Listed below are 15 films with (11-20) faces with their band gap and mean nearest-neighbour distance. All values were computed with PBE using VASP 6.6.1.

| crystal | crystal structure | film | band gap (eV) | mean nearest-neighbour distance (Å) |
|---|---|---|---|---|
| MgB2(11-20) | P6/mmm | 7.7 Å | 0.0 | 1.929 |
| SiC(11-20) | P3m1 | 9.3 Å | 0.0 | 1.743 |
| Al2NiAg(11-20) | R3m | 4.3 Å | 0.0 | 2.532 |
| TiTaSi2(11-20) | R-3m | 5.4 Å | 0.0 | 2.503 |
| Cd3TeSe2(11-20) | P3m1 | 6.7 Å | 1.4 | 2.669 |
| Co2Pd(11-20) | CdI2 type | 3.9 Å | 0.0 | 2.404 |
| Ga2AsP(11-20) | R3m | 6.0 Å | 0.4 | 2.394 |
| TiSiC2(11-20) | R3m | 9.6 Å | 0.8 | 1.898 |
| CoPt(11-20) | R-3m | 6.8 Å | 0.0 | 2.533 |
| MoN(11-20) | – | 9 Å, Mo at the surface | 0.0 | 2.125 |
| AlAg(11-20) | WC type | 8.9 Å | 0.0 | 2.719 |
| AlN(11-20) | wurtzite | 7.8 Å | 2.7 | 1.848 |
| MgHf(11-20) | WC type | 6.1 Å | 0.0 | 2.932 |
| ScCuTe2(11-20) | P3m1 | 6.4 Å | 0.5 | 2.655 |
| PtTe2(11-20) | CdI2 type | 6.1 Å | 0.0 | 2.642 |

Sorting by band gap does not bring the values of mean nearest-neighbour distance into any recognizable order. MgHf(11-20) has the largest mean nearest-neighbour distance in the table, 2.932 Å. The smallest is that of SiC(11-20), 1.743 Å.